# Computed formation energy, density and volume per atom in crystals that contain antimony

For this exercise I calculated the formation energy, density and volume per atom of 8 crystals that contain antimony with PBE, running the unnamed code, and collected the results in the table below. The mean atomic mass in the table is not a result of the calculations. It follows from the formula alone.

| crystal | structure | mean atomic mass (u) | formation energy (eV/atom) | density (g/cm³) | volume per atom (Å³) |
|---|---|---|---|---|---|
| Sr4Sn2BiSbP4 | I4mm | 86.88 | −0.72 | 4.88 | 29.5 |
| LiSbSeS | Pm | 59.93 | −0.63 | 4.21 | 23.7 |
| NaLiSb2Se4 | P2_1/m | 73.67 | −0.62 | 4.73 | 25.9 |
| Li2GaSb | Heusler | 51.34 | −0.41 | 4.43 | 19.2 |
| LaWSb3 | Pbcm | 137.61 | −0.35 | 8.72 | 26.2 |
| BiSb2I2Br | P2_1 | 131.03 | −0.23 | 5.69 | 38.3 |
| In3Sb2As | C222 | 110.48 | −0.15 | 5.38 | 34.1 |
| ZnGaCuSb2 | Pmmm | 88.43 | 0.19 | 6.66 | 22.0 |

On the whole, mean atomic mass rises with volume per atom in this table, though not in every case. Compare NaLiSb2Se4 with ZnGaCuSb2: with volume per atom values of 25.9 Å³ and 22.0 Å³, the volume per atom of NaLiSb2Se4 is larger. Its mean atomic mass, however, is lower, at 73.67 u against 88.43 u. The largest volume per atom in the table belongs to BiSb2I2Br (38.3 Å³), the smallest to Li2GaSb (19.2 Å³). With volume per atom values of 25.9 Å³ and 26.2 Å³, NaLiSb2Se4 and LaWSb3 are hard to tell apart by volume per atom. Their mean atomic mass separates them clearly, 73.67 u against 137.61 u. If I take only the 3 crystals that contain lithium, the mean volume per atom is 22.9 Å³. Without them it is 30.0 Å³.